### Computed density of states near the Fermi level and formation energy for crystals that contain germanium

For 6 crystals that contain germanium, we calculated the density of states near the Fermi level and formation energy with r2SCAN, using GPAW. The results are collected in the table below. The mean atomic mass in the table is not a calculated quantity. It follows directly from the chemical formula.

\begin{tabular}{lrrr}
\hline
crystal & mean atomic mass (u) & DOS within 0.2 eV of the Fermi level (states/eV per atom) & formation energy (eV/atom) \\
\hline
ZrHfSiGe (Pmm2) & 92.6 & 0.368 & -0.5378 \\
PdIrGe (P4/nmm) & 123.8 & 0.620 & -0.2711 \\
MoSiGe (Fdd2) & 65.6 & 0.230 & -0.1668 \\
Ge3Sn2 (Cm) & 91.1 & 0.020 & 0.0385 \\
CdGe2SnP4 (I-4) & 62.5 & 0.292 & 0.0519 \\
Si3GeC2 (I-4m2) & 30.2 & 0.186 & 0.1708 \\
\hline
\end{tabular}

The formation energy is highest for Si3GeC2 (0.1708 eV/atom) and lowest for ZrHfSiGe (-0.5378 eV/atom). As a rule, though not a strict one, the mean atomic mass decreases as the formation energy increases. The trend does not hold for PdIrGe and ZrHfSiGe. Although the formation energy of PdIrGe is higher (-0.2711 eV/atom versus -0.5378 eV/atom), its mean atomic mass (123.8 u) is higher than that of ZrHfSiGe (92.6 u).